## Computed band gaps of crystals of 5 elements

For 11 crystals of 5 elements, we calculated band gaps with RPBE as implemented in Quantum ESPRESSO, and the results are collected below. The geometries come from an earlier relaxation with PBE. The formula alone gives the mean atomic mass, so that column does not depend on the calculations.

```json
[
  {"crystal": "BaCaLaAsO6", "structure": "F-43m", "mean atomic mass (u)": 48.72, "band gap (eV)": 3.687},
  {"crystal": "YSc2Al2InN6", "structure": "C2", "mean atomic mass (u)": 35.97, "band gap (eV)": 1.580},
  {"crystal": "BaSrZrHfO6", "structure": "F-43m", "mean atomic mass (u)": 59.07, "band gap (eV)": 3.553},
  {"crystal": "BaTiSnPbO6", "structure": "P4/nmm", "mean atomic mass (u)": 60.71, "band gap (eV)": 2.856},
  {"crystal": "KNaTaNbO6", "structure": "R3", "mean atomic mass (u)": 43.19, "band gap (eV)": 2.357},
  {"crystal": "V2CoNiSiGe", "structure": "I2_12_12_1", "mean atomic mass (u)": 53.37, "band gap (eV)": 0.000},
  {"crystal": "NaAlGaAgO4", "structure": "P3m1", "mean atomic mass (u)": 36.45, "band gap (eV)": 0.653},
  {"crystal": "Hf2Si4GeSnO16", "structure": "P-4m2", "mean atomic mass (u)": 38.19, "band gap (eV)": 1.548},
  {"crystal": "BaTiSnPbO6", "structure": "P4_2/mmc", "mean atomic mass (u)": 60.71, "band gap (eV)": 2.763},
  {"crystal": "Sr4MgZnB4O12", "structure": "C2/m", "mean atomic mass (u)": 30.70, "band gap (eV)": 4.315},
  {"crystal": "Pt3SnPbTeS", "structure": "R3m", "mean atomic mass (u)": 152.97, "band gap (eV)": 0.000}
]
```

There is no obvious pattern linking the band gap to the mean atomic mass in these results. The 8 crystals that contain oxygen have a mean band gap of 2.716 eV, and the others one of 0.527 eV.